### Elastic constant C33, Debye temperature, elastic constant C12 and longitudinal speed of sound of crystals that contain fluorine

The following 10 crystals that contain fluorine are listed with their elastic constant C33, Debye temperature, elastic constant C12 and longitudinal speed of sound, as calculated with PBEsol in the program VASP 6.6.1.

| crystal | C33 (GPa) | elastic Debye temperature (K) | C12 (GPa) | longitudinal speed of sound (km/s) |
|---|---|---|---|---|
| Ba2SrF6 (P-3m1) | 107.2 | 302.34 | 52.07 | 4.678 |
| CsYF4 (R-3m) | 93.8 | 296.00 | 44.52 | 4.362 |
| BaGeF6 (R-3m) | 125.5 | 320.60 | 42.72 | 4.354 |
| LiPF6 (R-3) | 61.4 | 379.59 | -0.86 | 4.003 |
| IrF3 (R-3c) | 97.7 | 267.85 | 33.38 | 3.477 |
| KClF2 (R-3m) | 53.2 | 208.57 | 18.95 | 3.466 |
| CdPdF6 (R-3) | 63.6 | 251.03 | 9.94 | 3.197 |
| NaPF6 (R-3) | 27.8 | 256.61 | -2.89 | 2.859 |
| CdPtF6 (R-3) | 60.6 | 215.63 | 12.15 | 2.831 |
| AuF (I4_1/amd) | 43.1 | 116.60 | 21.58 | 1.957 |

The elastic constant C12 generally follows the elastic constant C33. A higher elastic constant C33 usually comes with a higher elastic constant C12, though not in every case. One counterexample is LiPF6, whose elastic constant C33 of 61.4 GPa is higher than that of AuF (43.1 GPa), although its elastic constant C12, -0.86 GPa, is lower than the 21.58 GPa of AuF. CdPdF6 and KClF2 also go against the trend. CdPdF6 has the higher elastic constant C33 of the two, 63.6 GPa against 53.2 GPa, and still its elastic constant C12 is lower, with 9.94 GPa for CdPdF6 and 18.95 GPa for KClF2. The elastic constant C12 ranges from -2.89 GPa for NaPF6 to 52.07 GPa for Ba2SrF6.